Crystals of space group R-3c that contain oxygen: volume per atom and density

For 9 crystals of space group R-3c that contain oxygen, the table gives the volume per atom and density as calculated with PBE in VASP. The column of mean atomic mass needs no calculation. We read it off the formula.

| crystal | mean atomic mass (u) | volume per atom (Å³) | density (g/cm³) |
|---|---|---|---|
| Tl3O2 | 129.03 | 25.51 | 8.40 |
| Sn3O2 | 77.63 | 19.28 | 6.69 |
| In2O3 | 55.53 | 13.27 | 6.95 |
| Cd2O3 | 54.56 | 12.12 | 7.48 |
| TaAlO3 | 51.19 | 11.75 | 7.23 |
| Mg2O3 | 19.32 | 11.13 | 2.88 |
| LiNbO3 | 29.57 | 10.83 | 4.53 |
| Ga2O3 | 37.49 | 10.10 | 6.16 |
| Cr2O3 | 30.40 | 9.96 | 5.07 |

The volume per atom is largest for Tl3O2 and smallest for Cr2O3: 25.51 Å³ against 9.96 Å³. Where the volume per atom is larger, the mean atomic mass tends to be higher too. Compare Mg2O3 and Ga2O3. The volume per atom of Mg2O3 is larger, 11.13 Å³ against 10.10 Å³, but its mean atomic mass is lower: 19.32 u against 37.49 u.